The table lists the effective hole mass and minimum direct gap of 13 crystals that contain scandium. All values were calculated with r2SCAN in GPAW 26.7.0.

```
crystal,hole mass (mₑ),minimum direct gap (eV)
ScPtSb (half-Heusler),0.215,1.1
ScNiAs (half-Heusler),0.274,1.4
YSc5N6 (P4/mmm),0.349,0.3
Sc3Al2InN6 (C2),0.523,2.2
ScTaPb2O6 (Amm2),0.613,3.3
Sc2H2C (I-4m2),0.616,1.8
Sc2PbB2S7 (R32),1.387,2.5
ScInO3 (R32),1.409,3.7
KScHf2O6 (Amm2),1.766,4.1
ScTa2AlO8 (P2),1.916,4.3
ScAl3N4 (Cm),2.757,4.3
ScTaO4 (Pc),3.153,3.6
Sc2AlBiO6 (R3),4.469,3.2
```

In most cases, a larger effective hole mass goes with a larger minimum direct gap. Compare Sc2AlBiO6 with KScHf2O6. The effective hole mass of Sc2AlBiO6 is larger, at 4.469 mₑ against 1.766 mₑ. But its minimum direct gap is smaller, at 3.2 eV against 4.1 eV. Likewise, Sc2PbB2S7 has a larger effective hole mass than ScTaPb2O6 (1.387 mₑ vs. 0.613 mₑ) but a smaller minimum direct gap (2.5 eV vs. 3.3 eV). The 6 crystals that contain oxygen have a mean minimum direct gap of 3.7 eV. The others have a mean of 1.9 eV.